### Calculated mean nearest-neighbour distance, formation energy and density, crystals of space group Immm

For 18 crystals of space group Immm, the mean nearest-neighbour distance, formation energy and density were calculated with MACE-MPA-0 in MACE and collected in the table below. The mean atomic mass in the table was not a result of the calculations but followed from the formula.

| crystal | mean nearest-neighbour distance (Å) | formation energy (eV/atom) | density (g/cm³) | mean atomic mass (u) |
|---|---|---|---|---|
| CaS2 | 2.384 | −1.31 | 2.4 | 35 |
| Na2TiO3 | 2.084 | −2.42 | 3.6 | 24 |
| Si2SnCO8 | 1.703 | −1.51 | 4.7 | 26 |
| Mg3Sn2O5 | 2.090 | −2.16 | 4.7 | 39 |
| Ti3SnO8 | 1.975 | −2.82 | 4.8 | 33 |
| Ti3CN2 | 2.123 | −1.52 | 5.3 | 31 |
| VCrB4 | 1.895 | −0.53 | 5.3 | 24 |
| Y2TaNbO8 | 2.037 | −3.23 | 5.9 | 48 |
| Si3GeSn4O16 | 1.866 | −2.07 | 5.9 | 37 |
| Sc3In2N5 | 2.260 | −1.05 | 6.0 | 43 |
| Ba2BiSb2 | 3.400 | −0.85 | 6.5 | 145 |
| La3Ge2N3O4 | 2.148 | −1.90 | 7.1 | 56 |
| YIn2N3 | 2.359 | −0.43 | 7.3 | 60 |
| Al2InFe3Co6 | 2.451 | −0.20 | 7.8 | 57 |
| Hf2TiN3 | 2.218 | −1.79 | 11.2 | 74 |
| TiTa2C3 | 2.204 | −0.78 | 11.4 | 74 |
| Cu2Pt | 2.631 | −0.13 | 13.4 | 107 |
| Au8S | 2.555 | 0.21 | 15.1 | 179 |

In most pairs of crystals, the one with the larger mean nearest-neighbour distance also had the higher mean atomic mass. An example that did not follow was CaS2 against La3Ge2N3O4. The mean nearest-neighbour distance was 2.384 Å for CaS2 and 2.148 Å for La3Ge2N3O4, yet the mean atomic mass of CaS2 (35 u) was lower than that of La3Ge2N3O4 (56 u). Na2TiO3 compared with Si3GeSn4O16 is an exception too. Although the mean nearest-neighbour distance of Na2TiO3 is larger (2.084 Å against 1.866 Å), its mean atomic mass is lower: 24 u against 37 u. The mean nearest-neighbour distance ranged from 1.703 Å for Si2SnCO8 to 3.400 Å for Ba2BiSb2.

Some of the crystals listed here exist only on paper. The calculations did not establish whether each of them can be made.